Computed elastic constant C33, volume per atom, maximum zone-centre phonon frequency without LO shift and elastic constant C11 across crystals that contain cadmium

Below are the calculated elastic constant C33, volume per atom, maximum zone-centre phonon frequency without LO shift and elastic constant C11 of 12 crystals that contain cadmium. All values were obtained with PET-OMat-S in UPET.

```
crystal,C33 (GPa),volume per atom (Å³),"max. phonon at Γ, no LO shift (cm⁻¹)",C11 (GPa)
Sr2Zn5Cd5 (P-6m2),73.46,22.741,189,55
MgCd3SeS3 (R3m),83.05,26.253,342,76
ZnCdTe2 (R3m),72.61,32.891,164,61
Be2Cd5S7 (R3m),125.15,22.667,613,72
CrCd2NiPt2 (R3m),72.58,19.927,169,126
MgCd4Te4Se (R3m),60.44,34.650,257,57
MnZnCd2O4 (P3m1),148.44,15.148,516,131
Be3Cd2TeS4 (R3m),150.20,20.064,605,79
Cd6HgTe7 (R3m),58.42,36.466,146,55
Zn4CdAu2Pd (R-3m),137.40,16.238,161,145
Mg2Cd4Se3S3 (P3m1),77.44,26.969,345,71
ZnCd2SeS2 (P3m1),98.84,25.307,301,80
```

The elastic constant C33 ranges from 58.42 GPa for Cd6HgTe7 to 150.20 GPa for Be3Cd2TeS4. Where the volume per atom is larger, the elastic constant C33 is usually lower. The tendency does not hold for MgCd3SeS3 and CrCd2NiPt2. Although MgCd3SeS3 has the larger volume per atom, 26.253 Å³ compared with 19.927 Å³, its elastic constant C33 of 83.05 GPa is higher than the 72.58 GPa of CrCd2NiPt2. Although Sr2Zn5Cd5 and Be2Cd5S7 differ little in volume per atom, with 22.741 Å³ and 22.667 Å³, the elastic constant C33 is 73.46 GPa for Sr2Zn5Cd5 and 125.15 GPa for Be2Cd5S7. Averaged over the 3 crystals that contain magnesium, the elastic constant C33 is 73.64 GPa, against 104.12 GPa for the rest.